Listed here are 9 crystals that contain antimony together with their volume per atom, density and Poisson's ratio, each obtained from a MACE-MPA-0+D3(BJ) calculation in MACE 0.3.16.

| crystal | volume per atom (Å³) | density (g/cm³) | Poisson's ratio |
|---|---|---|---|
| SbAsI6 (R3) | 37.596 | 5.3 | 0.175 |
| Ba5CaSb2N2 (I4/mmm) | 30.764 | 5.4 | 0.216 |
| Sb4Te5Se (P2/m) | 30.632 | 6.5 | 0.288 |
| NaSbTeSe (P2/m) | 27.785 | 5.2 | 0.274 |
| ScSbTeSe2 (R3m) | 26.241 | 5.7 | 0.251 |
| Bi5SbS9 (Cm) | 25.497 | 6.3 | 0.263 |
| Sb2SeS2 (Pnma) | 25.134 | 5.1 | 0.298 |
| Ga3SbAs2 (Pm) | 24.667 | 5.4 | 0.294 |
| AlGa5SbAs5 (P2) | 23.682 | 5.1 | 0.296 |

Among these crystals, Sb2SeS2 has the highest Poisson's ratio, at 0.298, and SbAsI6 the lowest, at 0.175. In general, the volume per atom tends to be smaller where the Poisson's ratio is higher, though not in every case. For Sb4Te5Se (Poisson's ratio 0.288, volume per atom 30.632 Å³) and ScSbTeSe2 (Poisson's ratio 0.251, volume per atom 26.241 Å³), the tendency fails: the higher Poisson's ratio belongs to Sb4Te5Se, yet its volume per atom is larger.